This entry collects calculated values of the elastic constant C12 and volume per atom for 15 crystals that contain nickel. All calculations were carried out in MACE 0.3.16 at the MACE-MPA-0 level.

| crystal | structure | C12 (GPa) | volume per atom (Å³) |
|---|---|---|---|
| Al4NiHg | R-3m | 57.79 | 17.701 |
| Ni3Ag3Sn2 | R3m | 97.34 | 16.116 |
| Co3Ni4Cu3 | P4mm | 75.46 | 11.279 |
| Ti4NiRh5 | P4/mmm | 193.59 | 14.591 |
| Co3Ni4Si4 | P3m1 | 212.83 | 11.435 |
| Ti4NiIr5 | P4/mmm | 251.65 | 14.662 |
| FeCoNi2 | F-43m | 199.67 | 11.330 |
| Fe2Co6NiSi3 | I4/mmm | 96.84 | 10.956 |
| Ni2Rh7 | P-31m | 181.51 | 13.627 |
| Nb2NiIrSi2 | R-3m | 93.82 | 16.399 |
| Fe2CoNi | P3m1 | 152.61 | 11.621 |
| FeNi7 | Fm-3m | 166.97 | 11.028 |
| CoNi4Pd8Pt3 | R3m | 142.56 | 14.233 |
| In4Ni7Au | P-6m2 | 225.50 | 14.961 |
| CoNiSi | half-Heusler | 134.32 | 13.069 |

Among the crystals listed, Ti4NiIr5 has the highest elastic constant C12, at 251.65 GPa, and Al4NiHg the lowest, at 57.79 GPa. Within this table, the volume per atom and the elastic constant C12 show no clear relation to each other. Co3Ni4Cu3 and FeCoNi2 have nearly the same volume per atom, 11.279 Å³ and 11.330 Å³, yet differ clearly in elastic constant C12, with 75.46 GPa against 199.67 GPa.